For 13 films that contain aluminium, I calculated the net spin moment per atom and density of states near the Fermi level with PBE in VASP 6.6.1. The results are in the table below.

\begin{tabular}{lrrrr}
\hline
crystal & crystal structure & film & net moment per atom (μB) & DOS within 0.2 eV of the Fermi level (states/eV per atom) \\
\hline
MnAlGe(100) & P4/nmm & 3.9 Å & 1.1 & 0.867 \\
Ti5Al9Ag6(100) & – & 10 Å, Ag at the surface & 0.1 & 0.754 \\
AlFe(110) & CsCl type & 16.3 Å & 0.5 & 1.036 \\
AlCoAg(11-20) & P3m1 & 7.0 Å & 0.5 & 0.754 \\
Al2Co3Ge(100) & – & 8 Å, Ge at the surface & 0.3 & 0.949 \\
Ti3Al2Cu(001) & P2/m & 20.4 Å & 0.1 & 0.975 \\
TiAl2CoPt2(010) & Amm2 & 3.9 Å & 0.0 & 0.694 \\
AlCoNi(110) & half-Heusler & 9.7 Å & 0.4 & 1.334 \\
MnAlInCu(110) & P4mm & 4.2 Å & 0.9 & 0.654 \\
Al4Co(10-11) & R-3m & 9.8 Å & 0.1 & 0.608 \\
Mn4Al2BiSb(100) & – & 10 Å, Bi at the surface & 1.4 & 0.749 \\
Ce2Al2SiGe(010) & Imm2 & 4.2 Å & 0.4 & 2.344 \\
Ti2AlHg(110) & – & 8 Å, Hg at the surface & 0.1 & 1.163 \\
\hline
\end{tabular}

The net spin moment per atom does not follow the density of states near the Fermi level in any clear way here. Taking separately the 3 crystals that contain manganese, I find a mean net spin moment per atom of 1.1 μB, compared with 0.2 μB for the other crystals.